How crystals of three elements compare in band gap and maximum atomic spin moment

For 8 crystals of three elements, we calculated the band gap and maximum atomic spin moment. The calculations used HSEsol and were carried out in VASP. A separate method, PBEsol, was used to relax the structures first. The mean atomic mass comes from the formula alone, not from the calculations.

```
crystal         structure  band gap (eV)  mean atomic mass (u)  max. spin moment of an atom (μB)
Rb4MoS4             P-43m          1.453                  62.9                              1.52
NiWO4                P2/c          3.033                  51.1                              1.70
KNiF3    cubic perovskite          6.036                  31.0                              1.75
V3MoSe8              C2/m          0.000                  73.4                              1.81
HfVSe4                 Pc          0.000                  90.9                              1.86
NaCoF4               Cmmm          4.027                  26.3                              3.29
NaFeSe2          P4_12_12          1.785                  59.2                              3.61
BaFeO3   cubic perovskite          0.000                  48.2                              3.69
```

Look down the table, and a pattern appears. A larger band gap generally goes with a lower mean atomic mass. The tendency does not hold for Rb4MoS4 and BaFeO3. Of the two, Rb4MoS4 has the larger band gap, at 1.453 eV compared with 0.000 eV. But its mean atomic mass of 62.9 u is higher than the 48.2 u of BaFeO3. On average, the band gap is 0.595 eV for the 3 crystals that contain selenium. For the rest, it is 2.910 eV.